Data for crystals of two elements: Poisson's ratio and elastic constant C33

Below are 10 crystals of two elements with their Poisson's ratio and elastic constant C33. All values are calculated, with PET-OMat-S in UPET 0.3.1.

```
crystal  structure  Poisson's ratio  C33 (GPa)
Zr8N5        P-4m2           0.2845      247.5
Li3Ge2      P4/mbm           0.2711       72.9
CuO       P4_2/mmc           0.4238      342.2
Ni3Ru         R-3m           0.2982      378.8
Al7Pt         R-3m           0.3813      136.7
Ta6Al7        R-3m           0.2653      291.6
RhRu9        P-6m2           0.2585      583.8
WN        wurtzite           0.3611      723.6
PtPb     NiAs type           0.3682      191.8
Ti2N         P-31m           0.2682      346.6
```

No crystal here has a Poisson's ratio above that of CuO (0.4238) or below that of RhRu9 (0.2585). I see no clear relation between the elastic constant C33 and the Poisson's ratio in this table. In elastic constant C33, CuO and Ti2N are almost equal, at 342.2 GPa and 346.6 GPa. In Poisson's ratio they are not, at 0.4238 and 0.2682.